The following table gathers calculated values of the distance to the site's neighbours, density of states near the Fermi level and change in volume per atom for 13 point defects in crystals that contain oxygen. All of them come from r2SCAN calculations carried out in VASP.

```json
[
  {"crystal": "IrWO4", "crystal structure": "I4_1md", "defect": "25% Sb", "mean distance to neighbours (Å)": 2.151, "DOS within 0.4 eV of the Fermi level (states/eV per atom)": 0.5, "change in volume (%)": 3.02},
  {"crystal": "BaCuO2", "crystal structure": "Cmcm", "defect": "25% N", "mean distance to neighbours (Å)": 1.834, "DOS within 0.4 eV of the Fermi level (states/eV per atom)": 0.5, "change in volume (%)": 1.90},
  {"crystal": "FeCo2O4", "crystal structure": "Imma", "defect": "12.5% Mn", "mean distance to neighbours (Å)": 2.000, "DOS within 0.4 eV of the Fermi level (states/eV per atom)": 0.2, "change in volume (%)": 1.12},
  {"crystal": "CdO", "crystal structure": "rock salt", "defect": "Hg-doped, cell of 32 atoms", "mean distance to neighbours (Å)": 2.418, "DOS within 0.4 eV of the Fermi level (states/eV per atom)": 0.2, "change in volume (%)": 0.65},
  {"crystal": "BaMoO3", "crystal structure": "cubic perovskite", "defect": "4.17% N", "mean distance to neighbours (Å)": 1.903, "DOS within 0.4 eV of the Fermi level (states/eV per atom)": 0.4, "change in volume (%)": -0.04},
  {"crystal": "Ba2FeWO6", "crystal structure": "Fm-3m", "defect": "Ni-doped, cell of 40 atoms", "mean distance to neighbours (Å)": 2.107, "DOS within 0.4 eV of the Fermi level (states/eV per atom)": 0.2, "change in volume (%)": -0.06},
  {"crystal": "Fe2TeO6", "crystal structure": "P4_2/mnm", "defect": "4.17% N", "mean distance to neighbours (Å)": 1.941, "DOS within 0.4 eV of the Fermi level (states/eV per atom)": 0.1, "change in volume (%)": -0.15},
  {"crystal": "NbPbO3", "crystal structure": "cubic perovskite", "defect": "14.3% In", "mean distance to neighbours (Å)": 2.928, "DOS within 0.4 eV of the Fermi level (states/eV per atom)": 0.3, "change in volume (%)": -0.22},
  {"crystal": "InAuO2", "crystal structure": "R-3m", "defect": "7.14% N", "mean distance to neighbours (Å)": 2.104, "DOS within 0.4 eV of the Fermi level (states/eV per atom)": 0.3, "change in volume (%)": -0.27},
  {"crystal": "La2BiO2", "crystal structure": "I4/mmm", "defect": "Sb-doped, cell of 25 atoms", "mean distance to neighbours (Å)": 3.934, "DOS within 0.4 eV of the Fermi level (states/eV per atom)": 0.2, "change in volume (%)": -0.48},
  {"crystal": "V3WO8", "crystal structure": "Pmm2", "defect": "12.5% N", "mean distance to neighbours (Å)": 1.909, "DOS within 0.4 eV of the Fermi level (states/eV per atom)": 0.3, "change in volume (%)": -1.34},
  {"crystal": "CuO", "crystal structure": "zinc blende", "defect": "25% N", "mean distance to neighbours (Å)": 1.835, "DOS within 0.4 eV of the Fermi level (states/eV per atom)": 0.8, "change in volume (%)": -1.57},
  {"crystal": "CsO2", "crystal structure": "I4/mmm", "defect": "K-doped, cell of 24 atoms", "mean distance to neighbours (Å)": 2.923, "DOS within 0.4 eV of the Fermi level (states/eV per atom)": 1.5, "change in volume (%)": -3.59}
]
```

No clear connection between the density of states near the Fermi level and the change in volume per atom emerges from these data. In this set, no crystal exceeds IrWO4 with 25% Sb in change in volume per atom (3.02 %), and none falls below K-doped CsO2 (-3.59 %).